# Computed band gaps in crystals of space group Imm2

The table below lists the band gaps of 8 crystals of space group Imm2, which I calculated with PBE in Quantum ESPRESSO. The crystal structures had been relaxed with r2SCAN before these calculations. The mean atomic mass was not a result of the calculations but followed from the formula.

| crystal | mean atomic mass (u) | band gap (eV) |
|---|---|---|
| AlIn2As3 | 80 | 0.31 |
| AlIn2Sb3 | 104 | 0.15 |
| TiTaNbN3 | 61 | 0.00 |
| AlIn2P3 | 58 | 1.29 |
| NbMoN2 | 54 | 0.00 |
| Ti3Nb2C2N3 | 40 | 0.00 |
| AlIn2N3 | 50 | 0.54 |
| Hf3Nb2C2N3 | 79 | 0.00 |

- Down one group, the band gap did not move consistently in one direction, as the series AlIn2N3 0.54 eV, AlIn2P3 1.29 eV, AlIn2As3 0.31 eV, AlIn2Sb3 0.15 eV showed.
- In this table the band gap and the mean atomic mass showed no clear relation.
- I split the table into the 4 crystals that contain niobium and the remainder. The mean band gap was 0.00 eV for the first group and 0.57 eV for the second.